# Mean nearest-neighbour distance and surface energy of films with (11-20) faces from calculation

All values of mean nearest-neighbour distance and surface energy in the table refer to 10 films with (11-20) faces and were computed with UPET 0.3.1 at the PET-OMat-S level.

| crystal | crystal structure | film | mean nearest-neighbour distance (Å) | surface energy (J/m²) |
|---|---|---|---|---|
| RuMo(11-20) | R-3m | 8.3 Å | 2.593 | 2.5 |
| NbCrAlC(11-20) | P-6m2 | 6.0 Å | 2.152 | 2.4 |
| BP(11-20) | wurtzite | 7.9 Å | 1.918 | 1.7 |
| NbGe2(11-20) | P6_222 | 5.8 Å | 2.648 | 1.5 |
| KMgNiIO6(11-20) | P312 | 10.4 Å | 2.018 | 1.0 |
| AlP(11-20) | wurtzite | 13.5 Å | 2.354 | 0.8 |
| SrZrPI(11-20) | R3m | 8.1 Å | 2.745 | 0.5 |
| GaInSbAs(11-20) | R3m | 8.8 Å | 2.604 | 0.3 |
| AgBiAsI(11-20) | P3m1 | 8.5 Å | 2.743 | 0.2 |
| AlBSbN(11-20) | P3m1 | 3.4 Å | 1.732 | 0.2 |

The mean nearest-neighbour distance does not follow the surface energy in any evident way across this set. A mean surface energy of 0.6 J/m² is found for the 3 crystals that contain iodine, against 1.3 J/m² for the remaining crystals.